**Results of a calculation of minimum direct gaps for crystals that contain magnesium**

For this numerical experiment the minimum direct gaps of 7 crystals that contain magnesium were calculated with r2SCAN, using VASP, and the results are collected in the following table. The geometries entering the calculations had been obtained earlier by relaxation with PBEsol. The mean atomic mass listed for each crystal follows from its formula alone and does not come from the calculations.

| crystal | structure | mean atomic mass (u) | minimum direct gap (eV) |
|---|---|---|---|
| MgCdTe2 | R3m | 98 | 1.903 |
| Mg3P2 | P-3m1 | 27 | 2.510 |
| Mg2ZnO3 | I4/mmm | 27 | 4.151 |
| MgSiN2 | R3m | 20 | 2.024 |
| Mg2GeSnO6 | Cm | 34 | 1.043 |
| MgHg3Te4 | Cm | 142 | 0.242 |
| CaMgZn4As4 | P2/m | 63 | 0.641 |

Within the table, Mg2ZnO3 has the largest minimum direct gap, at 4.151 eV, while MgHg3Te4 has the smallest, at 0.242 eV. The minimum direct gap and the mean atomic mass broadly move in opposite directions, so that crystals whose minimum direct gap is larger usually have a lower mean atomic mass. One pair that departs from this trend is Mg2ZnO3 and MgSiN2. Although the minimum direct gap of Mg2ZnO3 is larger (4.151 eV compared with 2.024 eV), its mean atomic mass of 27 u is higher than the 20 u found for MgSiN2.